## Crystals of space group I4/m that contain oxygen: band gaps

This table gives calculated values of band gaps for 10 crystals of space group I4/m that contain oxygen. The calculations were done with LDA in Quantum ESPRESSO 7.5. Before these calculations, the crystal structures were relaxed with a different method, r2SCAN. Only the mean atomic mass column was not calculated in this way: it is taken from the formula.

```
crystal    band gap (eV)  mean atomic mass (u)
NbPb2BiO6            1.3                  81.2
Ba2WPbO6             2.0                  76.2
Ba2NbBiO6            2.2                  67.3
Ba2CaWO6             2.8                  59.5
Sr2ZrPbO6            2.4                  57.0
Sr2NiReO6            0.0                  51.6
Sr2MgReO6            0.0                  48.2
Sr2ZrSnO6            4.0                  48.1
BaTiO3               2.5                  46.6
Sr2ZrRuO6            0.0                  46.4
```

If you compare the band gap with the mean atomic mass, you will not find any clear pattern here. A calculation like this says nothing about whether all of these crystals can be made. Some exist only on paper.